The table below lists the electron affinity and minimum direct gap of 16 films with (001) faces that contain oxygen, and every value in it was calculated with SCAN in VASP. The structures used here were not relaxed with the same method but had been relaxed beforehand with PBEsol.

\begin{tabular}{lrrrr}
\hline
crystal & crystal structure & film & electron affinity (eV) & minimum direct gap (eV) \\
\hline
TaAlTeO3(001) & – & 10 Å, Te at the surface & 4.331 & 0.42 \\
Sn3Se2O4(001) & – & 8 Å, Se at the surface & 5.289 & 0.90 \\
SnO2(001) & rutile & 9.6 Å & 5.882 & 1.07 \\
Zr3Se2O4(001) & – & 8 Å, Se at the surface & 5.049 & 1.18 \\
Zr3S2O4(001) & – & 8 Å, S at the surface & 5.185 & 2.01 \\
Ti3SeO5(001) & – & 14 Å, Se at the surface & 5.062 & 2.17 \\
GeO2(001) & Pbcn & 9.6 Å & 5.106 & 2.92 \\
TiO2(001) & Pnma & 18.0 Å & 3.870 & 3.12 \\
TaAlO4(001) & – & 10 Å, O at the surface & 3.726 & 3.41 \\
Al2O3(001) & C2/m & 10.9 Å & 3.500 & 3.42 \\
Zn2Te3O8(001) & C2/c & 11.5 Å & 2.481 & 3.64 \\
ZrO2(001) & I4\_1/amd & 10.7 Å & 2.498 & 3.82 \\
MgO(001) & rock salt & 10.5 Å & 1.276 & 4.22 \\
LaNbO4(001) & I4\_1/a & 11.5 Å & 2.866 & 4.41 \\
YNbO4(001) & P2/c & 5.3 Å & 2.998 & 4.58 \\
Na2SO4(001) & Fddd & 15.4 Å & 1.831 & 5.58 \\
\hline
\end{tabular}

In most cases, the crystal with the larger electron affinity of a pair is also the one whose minimum direct gap is smaller, so one property tends to fall as the other rises. We should not expect the rule to hold for every pair. For Zr3S2O4(001) and TaAlTeO3(001), the electron affinity values are 5.185 eV and 4.331 eV, so Zr3S2O4(001) has the larger one, but the minimum direct gap values are 2.01 eV and 0.42 eV, and the minimum direct gap of Zr3S2O4(001) is larger. If we sort the table by electron affinity, SnO2(001) comes out on top with 5.882 eV, and MgO(001) sits at the bottom with 1.276 eV.